**Crystals that contain platinum: minimum optical phonon frequency, formation energy and electronic permittivity**

For each of 8 crystals that contain platinum, the table gives the minimum optical phonon frequency, formation energy and electronic permittivity as calculated with PBEsol in Quantum ESPRESSO.

| crystal | structure | min. optical phonon at Γ (cm⁻¹) | formation energy (eV/atom) | electronic relative permittivity |
|---|---|---|---|---|
| Na2PtH6 | Fm-3m | 136.04 | −0.41 | 3.4 |
| Cs2PtH6 | Fm-3m | 57.97 | −0.46 | 2.9 |
| TiPtGe | half-Heusler | 199.09 | −0.90 | 19.1 |
| TiPtSi | half-Heusler | 258.04 | −0.99 | 17.9 |
| Ag2PtF6 | P-3m1 | −105.98 | −1.16 | 4.4 |
| Rb2PtCl6 | Fm-3m | 45.33 | −1.32 | 3.4 |
| Cs2PtCl6 | Fm-3m | 49.28 | −1.36 | 3.3 |
| Na2PtF6 | P-3m1 | −106.37 | −2.02 | 2.5 |

The minimum optical phonon frequency ranges from −106.37 cm⁻¹ for Na2PtF6 to 258.04 cm⁻¹ for TiPtSi. There is a general tendency for a higher formation energy to be accompanied by a higher minimum optical phonon frequency. Na2PtH6 is an exception: its formation energy is higher than that of TiPtSi (−0.41 eV/atom against −0.99 eV/atom), yet its minimum optical phonon frequency is lower (136.04 cm⁻¹ against 258.04 cm⁻¹). Frequencies listed as negative in the table are imaginary. Where they occur, the structure is not stable in the form given.